This table holds calculated band gaps for 14 crystals that contain potassium. The method is PBE, and the program is FLEUR. Structures were relaxed beforehand with PBEsol. Mean atomic mass comes from the formula, not from the calculations.

<table>
<tr><th>crystal</th><th>band gap (eV)</th><th>mean atomic mass (u)</th></tr>
<tr><td>K2WCl6 (Fm-3m)</td><td>0.00</td><td>53</td></tr>
<tr><td>KAl2Ga (F-43m)</td><td>0.00</td><td>41</td></tr>
<tr><td>KLiAg6Se4 (Cm)</td><td>0.00</td><td>84</td></tr>
<tr><td>KZn2Ga (F-43m)</td><td>0.00</td><td>60</td></tr>
<tr><td>KCdSb (P4/nmm)</td><td>0.00</td><td>91</td></tr>
<tr><td>KNbS3 (R3m)</td><td>0.24</td><td>46</td></tr>
<tr><td>KMgBi (P4/nmm)</td><td>0.53</td><td>91</td></tr>
<tr><td>K2CuBiCl6 (Fm-3m)</td><td>0.92</td><td>56</td></tr>
<tr><td>K3Au3Sb2 (R-3m)</td><td>0.93</td><td>119</td></tr>
<tr><td>K3Li3AsP (R3m)</td><td>1.15</td><td>31</td></tr>
<tr><td>K5NaSe3 (P-62m)</td><td>1.22</td><td>51</td></tr>
<tr><td>K2PtCl6 (Fm-3m)</td><td>1.76</td><td>54</td></tr>
<tr><td>KLiTa2O6 (R32)</td><td>2.64</td><td>50</td></tr>
<tr><td>KBr (CsCl type)</td><td>4.14</td><td>60</td></tr>
</table>

No clear link between band gap and mean atomic mass appears here.